Calculated electron affinity, minimum direct gap and ionisation energy of films with (001) faces

Below are electron affinity, minimum direct gap and ionisation energy of 19 films with (001) faces, calculated with WC using GPAW. The calculations start from structures already relaxed with PBE.

| crystal | crystal structure | film | electron affinity (eV) | minimum direct gap (eV) | ionisation energy (eV) |
|---|---|---|---|---|---|
| Ti3Se2O4(001) | – | 7 Å, Se at the surface | 5.630 | 0.5 | 6.172 |
| ZnBi2O6(001) | P4_2/mnm | 5.0 Å | 6.074 | 0.6 | 6.431 |
| PbSe(001) | rock salt | 12.4 Å | 3.669 | 0.9 | 4.594 |
| Ti3S2O4(001) | – | 7 Å, S at the surface | 5.930 | 1.0 | 6.906 |
| BiS2(001) | C2/m | 13.2 Å | 3.804 | 1.3 | 4.906 |
| Mg3Si3S2O7(001) | – | 7 Å, S at the surface | 4.330 | 1.7 | 6.011 |
| TiO2(001) | – | 7 Å, O at the surface | 4.898 | 1.7 | 6.298 |
| KNaSe(001) | Pnma | 8.8 Å | 1.508 | 1.8 | 3.327 |
| Si(001) | diamond | 5.5 Å, H-capped | 3.438 | 2.0 | 5.375 |
| MgTi2O5(001) | Cmcm | 10.1 Å | 4.157 | 2.4 | 6.181 |
| HfTiO4(001) | P2_1/c | 10.4 Å | 4.094 | 2.5 | 6.619 |
| TeO2(001) | P2_12_12_1 | 17.6 Å | 4.028 | 3.0 | 6.966 |
| NbAlO4(001) | C2/m | 18.7 Å | 4.019 | 3.1 | 7.005 |
| MgSiO3(001) | – | 7 Å, O at the surface | 3.407 | 3.3 | 6.694 |
| LiAlO2(001) | P4_12_12 | 6.3 Å | 2.517 | 3.8 | 6.338 |
| TaAlO4(001) | C2/m | 12.4 Å | 3.075 | 3.9 | 6.897 |
| SiO2(001) | P4_12_12 | 8.9 Å | 3.907 | 4.0 | 7.877 |
| BiF3(001) | Pnma | 7.6 Å | 3.074 | 4.3 | 7.335 |
| MgF2(001) | rutile | 7.7 Å | 1.757 | 6.1 | 7.803 |

Crystals with a larger minimum direct gap mostly have a smaller electron affinity. SiO2(001) and KNaSe(001) go against this: SiO2(001) has the larger minimum direct gap of the two (4.0 eV against 1.8 eV), yet its electron affinity is larger, 3.907 eV against 1.508 eV. Of all entries, ZnBi2O6(001) has the largest electron affinity (6.074 eV) and KNaSe(001) the smallest (1.508 eV).